## Comparison of maximum gap near the Fermi level and maximum shift of a host atom across point defects in crystals that contain gallium

This page collects the maximum gap near the Fermi level and maximum shift of a host atom of 6 point defects in crystals that contain gallium, as calculated with PBEsol in the unnamed plane-wave code.

| crystal | crystal structure | defect | max. gap near the Fermi level (eV) | max. shift of a host atom (Å) |
|---|---|---|---|---|
| Ga6SbAsP4 | C222 | As-on-P antisite (site 2 of 2), cell of 48 atoms | 0.732 | 0.07 |
| Ba2NbGaO6 | P4/mmm | Nb-on-Ga antisite, cell of 40 atoms | 1.399 | 0.10 |
| Mg2Al3GaO8 | Cm | Al vacancy (4-fold site), cell of 55 atoms | 4.219 | 0.33 |
| Li3AlGa2O6 | Cm | O vacancy (site 2 of 4), cell of 35 atoms | 1.648 | 0.35 |
| AlGaInSb3 | Cm | Ga vacancy, cell of 35 atoms | 0.260 | 0.51 |
| Sc2AlGaN4 | I-4 | N interstitial, cell of 33 atoms | 0.963 | 0.61 |

Of all the entries, the N interstitial in Sc2AlGaN4 comes out with the largest maximum shift of a host atom (0.61 Å) and the As-on-P antisite in Ga6SbAsP4 with the smallest maximum shift of a host atom (0.07 Å). There is no clear trend linking the maximum shift of a host atom to the maximum gap near the Fermi level in this set.